### Table of calculated lattice parameter c and Fermi velocity for crystals of space group R3m that contain oxygen

The table lists the calculated lattice parameter c and Fermi velocity of 6 crystals of space group R3m that contain oxygen. All values were obtained with r2SCAN in VASP 6.6.1.

| crystal | c (Å) | mean Fermi velocity (×10⁵ m/s) |
|---|---|---|
| NaMoSO | 19.61 | 4.726 |
| SrTiO2 | 18.27 | 1.959 |
| NaTiO2 | 16.78 | 3.216 |
| TiCuO2 | 16.53 | 3.030 |
| LiTiO2 | 15.51 | 3.877 |
| VWCO | 14.93 | 4.253 |

The highest Fermi velocity in the table is found for NaMoSO, at 4.726 ×10⁵ m/s, and the lowest for SrTiO2, at 1.959 ×10⁵ m/s. When the crystals are compared by lattice parameter c, no consistent trend in the Fermi velocity is observed.